Calculated values of mean nearest-neighbour distance and surface energy are tabulated for 15 films with (010) faces. The method is PET-OMAD-S and the program UPET.

```
crystal          crystal structure    film  mean nearest-neighbour distance (Å)  surface energy (J/m²)
TaWMo(010)                    Fmm2   9.2 Å                                2.693                   3.02
NbTe2(010)                    C2/m   5.4 Å                                2.692                   0.68
In3SbAsP(010)                 Imm2  10.9 Å                                2.618                   0.50
BaAg2SnSe4(010)               I222   7.4 Å                                2.615                   0.23
HfPdSi(010)                   Pnma   3.9 Å                                2.532                   2.20
TaNbP2(010)                     Pc  18.7 Å                                2.489                   2.42
Pd2SiGe(010)                Pmn2_1  11.6 Å                                2.452                   1.43
TiVSi4(010)                   Amm2   8.7 Å                                2.450                   2.00
Pt4SiGe(010)                  C2/m   8.0 Å                                2.416                   1.65
TiPdSi2(010)                Pmc2_1   4.8 Å                                2.403                   1.46
Na2PtO2(010)                  Immm   4.6 Å                                2.121                   0.63
ZrGeO4(010)                   Cmmm  10.0 Å                                1.941                   1.30
GaAlN2(010)                     Cm   4.8 Å                                1.844                   2.15
Ge2N2O(010)                 Cmc2_1   8.8 Å                                1.770                   1.57
V2O5(010)                     Pmmn  17.3 Å                                1.688                   0.68
```

TaWMo(010) has the highest surface energy in the table (3.02 J/m²) and BaAg2SnSe4(010) the lowest (0.23 J/m²). The surface energy does not follow the mean nearest-neighbour distance in any evident way in these data. TaWMo(010) and NbTe2(010) have nearly the same mean nearest-neighbour distance (2.693 Å and 2.692 Å) but clearly different surface energies (3.02 J/m² and 0.68 J/m²).